Below are formation energies of 11 crystals that contain yttrium. None of the values is measured. They were computed in VASP 6.6.1 with RPA@r2SCAN. The structures were relaxed beforehand with r2SCAN. The mean atomic mass column needs no calculation. The formula alone fixes it.

| crystal | mean atomic mass (u) | formation energy (eV/atom) |
|---|---|---|
| YBi (CsCl type) | 148.94 | -0.7751 |
| YSb (CsCl type) | 105.33 | -0.9377 |
| YGaN2 (R-3m) | 46.66 | -0.9423 |
| YCuS2 (P-4m2) | 54.14 | -1.4558 |
| YTe (WC type) | 108.25 | -1.5248 |
| YN (P6_3/mmc) | 51.46 | -1.7877 |
| YCuO3 (cubic perovskite) | 40.09 | -1.9939 |
| YAgO2 (R-3m) | 57.19 | -2.4949 |
| Y2CuAgO4 (P-6m2) | 51.65 | -2.5791 |
| YGaO3 (R3c) | 41.33 | -2.9938 |
| YAl3O6 (R3) | 26.58 | -3.4491 |

The highest formation energy belongs to YBi, at -0.7751 eV/atom. The lowest belongs to YAl3O6, at -3.4491 eV/atom. The trend is positive. A higher formation energy usually comes with a higher mean atomic mass. YGaN2 and YAgO2 form an exception. YGaN2 has a higher formation energy (-0.9423 eV/atom against -2.4949 eV/atom). Its mean atomic mass is lower all the same (46.66 u against 57.19 u). YCuO3 and Y2CuAgO4 form another exception. YCuO3 has the higher formation energy, at -1.9939 eV/atom against -2.5791 eV/atom. Yet its mean atomic mass is lower, at 40.09 u against 51.65 u. By formation energy, YSb and YGaN2 are almost equal, at -0.9377 eV/atom and -0.9423 eV/atom. By mean atomic mass, they are not, at 105.33 u and 46.66 u.